**Density of states near the Fermi level and net spin moment per atom of crystals that contain manganese**

For 11 crystals that contain manganese, the density of states near the Fermi level and net spin moment per atom given below were calculated with HSE06, using the unnamed code. The crystal structures were relaxed beforehand with PBEsol, a different method from the one used for these values.

<table>
<tr><th>crystal</th><th>structure</th><th>DOS within 0.2 eV of the Fermi level (states/eV per atom)</th><th>net moment per atom (μB)</th></tr>
<tr><td>Mn3As</td><td>Pm-3n</td><td>0.518</td><td>2.6</td></tr>
<tr><td>MnAl</td><td>P4/mmm</td><td>0.484</td><td>1.7</td></tr>
<tr><td>MnFe3</td><td>Pmma</td><td>0.362</td><td>2.9</td></tr>
<tr><td>MnAl</td><td>CsCl type</td><td>0.316</td><td>1.7</td></tr>
<tr><td>MnGe2</td><td>I4/mcm</td><td>0.309</td><td>0.8</td></tr>
<tr><td>MnNi3</td><td>Cu3Au type</td><td>0.252</td><td>1.4</td></tr>
<tr><td>MnCoRhGe</td><td>F-43m</td><td>0.249</td><td>1.3</td></tr>
<tr><td>LaMnPO</td><td>P4/nmm</td><td>0.215</td><td>0.9</td></tr>
<tr><td>MnCo2Si</td><td>Heusler</td><td>0.203</td><td>1.3</td></tr>
<tr><td>MnInNiRh</td><td>Pmmm</td><td>0.202</td><td>1.2</td></tr>
<tr><td>MnGaNiRh</td><td>Pmmm</td><td>0.190</td><td>1.2</td></tr>
</table>

Where the net spin moment per atom is larger, the density of states near the Fermi level is mostly higher too. MnCo2Si departs from this tendency: its net spin moment per atom is larger than that of MnGe2 (1.3 μB against 0.8 μB), yet its density of states near the Fermi level is lower (0.203 states/eV per atom against 0.309 states/eV per atom). The 3 crystals in the table that contain rhodium differ in mean density of states near the Fermi level from the others: 0.214 states/eV per atom compared with 0.332 states/eV per atom.